**Table of Young's modulus and density for crystals of space group Pm that contain selenium**

Here we compare 10 crystals of space group Pm that contain selenium. We calculate their Young's modulus and density with PBEsol, using GPAW 26.7.0.

```
crystal       Young's modulus (GPa)  density (g/cm³)
Ag6AsPSe8                      27.6              6.1
ZnSnSe2                        33.2              5.5
Mg2ZnHgTe3Se                   38.8              5.3
Cd4TeSe2S                      42.7              5.6
MgZnCd2Se4                     46.6              5.0
AlGaIn2Se4                     55.2              5.6
Zn2Cd2Se3S                     56.3              5.3
Ga2In2SeS3                     61.1              5.2
Ge2TeSe                        76.9              6.0
Ge4Te3Se                       78.7              6.2
```

Ge4Te3Se has the highest Young's modulus in the table, 78.7 GPa, and Ag6AsPSe8 has the lowest Young's modulus, 27.6 GPa. Across the table, the Young's modulus and the density vary without a clear pattern between them.